**Volume per atom, density and density of states near the Fermi level of crystals that contain platinum**

This table covers 11 crystals that contain platinum. Listed are volume per atom, density and density of states near the Fermi level, calculated at the r2SCAN+D3(BJ) level with VASP. Mean atomic mass comes directly from the chemical formula, not from the calculations.

```
crystal            mean atomic mass (u)  volume per atom (Å³)  density (g/cm³)  DOS within 0.2 eV of the Fermi level (states/eV per atom)
PtSnTe4 (P3m1)                   137.36                  28.5            7.997                                                        0.3
TaPtTe4 (P2/m)                   147.74                  27.5            8.927                                                        0.6
TiPtTe2S2 (P2/m)                  93.71                  23.5            6.610                                                        0.2
NbPtSe4 (P2/m)                   100.64                  22.4            7.450                                                        0.6
PtTeSe (P3m1)                    133.88                  22.4            9.914                                                        0.3
Pt3TeSe5 (P3m1)                  123.08                  21.4            9.536                                                        0.3
Pt3TeSe4S (Cm)                   117.86                  21.4            9.137                                                        0.1
PtSe2 (CdI2 type)                117.67                  21.0            9.323                                                        0.2
NbPtSe2S2 (P-6m2)                 85.01                  20.0            7.057                                                        0.7
NbPtS4 (P2/m)                     69.37                  19.7            5.858                                                        0.6
NbPtS4 (P-3m1)                    69.37                  19.3            5.983                                                        0.4
```

PtSnTe4 has the largest volume per atom, 28.5 Å³, and NbPtS4 (P-3m1) the smallest, 19.3 Å³. Mean atomic mass generally follows volume per atom: crystals whose volume per atom is larger mostly have a higher mean atomic mass. Compare TiPtTe2S2 and Pt3TeSe5: TiPtTe2S2 has the larger volume per atom (23.5 Å³, 21.4 Å³), yet its mean atomic mass of 93.71 u is lower than that of Pt3TeSe5, 123.08 u. Mean volume per atom is 24.1 Å³ for the 6 crystals that contain tellurium and 20.5 Å³ for the rest.